**Outward shift of the neighbours, density of states near the Fermi level, maximum shift of a host atom and defect formation energy of point defects in crystals that contain titanium**

This table holds outward shift of the neighbours, density of states near the Fermi level, maximum shift of a host atom and defect formation energy for 9 point defects in crystals that contain titanium. The calculations used PBEsol as implemented in the unnamed plane-wave code.

| crystal | crystal structure | defect | mean outward shift of neighbours (Å) | DOS within 0.4 eV of the Fermi level (states/eV per atom) | max. shift of a host atom (Å) | defect formation energy (eV) |
|---|---|---|---|---|---|---|
| TiCo2NiSi5 | Imm2 | Ti vacancy, cell of 35 atoms | -0.040 | 0.44 | 0.2 | 2.919 |
| TiVSi2Ge2 | F222 | V vacancy, cell of 35 atoms | -0.037 | 0.41 | 0.1 | 2.826 |
| Ti5Ru4W | P4/mmm | W vacancy, cell of 39 atoms | -0.023 | 0.49 | 0.0 | 1.912 |
| TiTaC2 | R-3m | Ti-on-Ta antisite, cell of 28 atoms | -0.017 | 0.28 | 0.0 | -0.505 |
| Ti2NbSi2 | P4/mbm | Si vacancy, cell of 29 atoms | -0.008 | 0.64 | 0.1 | 3.694 |
| Ti2CoNi2Si4 | P3m1 | Ni-on-Co antisite, cell of 36 atoms | 0.027 | 0.29 | 0.0 | -0.076 |
| TiVRuC | P-3m1 | C vacancy (next to 6 V), cell of 31 atoms | 0.057 | 0.76 | 0.1 | 2.051 |
| Ti2AlN | Cmcm | Ti vacancy, −0.5% biaxial strain in the (10-10) plane, cell of 31 atoms | 0.064 | 0.44 | 0.1 | 3.847 |
| HfTi2WO8 | Pmm2 | Ti vacancy (site 2 of 2), cell of 23 atoms | 0.151 | 0.00 | 0.7 | 4.952 |

The defect formation energy is highest for the Ti vacancy in HfTi2WO8, with 4.952 eV, and lowest for the Ti-on-Ta antisite in TiTaC2, with -0.505 eV. Where the defect formation energy is higher, the maximum shift of a host atom is usually larger too. The Ti vacancy in Ti2AlN is an exception. Its defect formation energy is higher than that of the Ti vacancy in TiCo2NiSi5 (3.847 eV against 2.919 eV), but its maximum shift of a host atom is smaller (0.1 Å against 0.2 Å).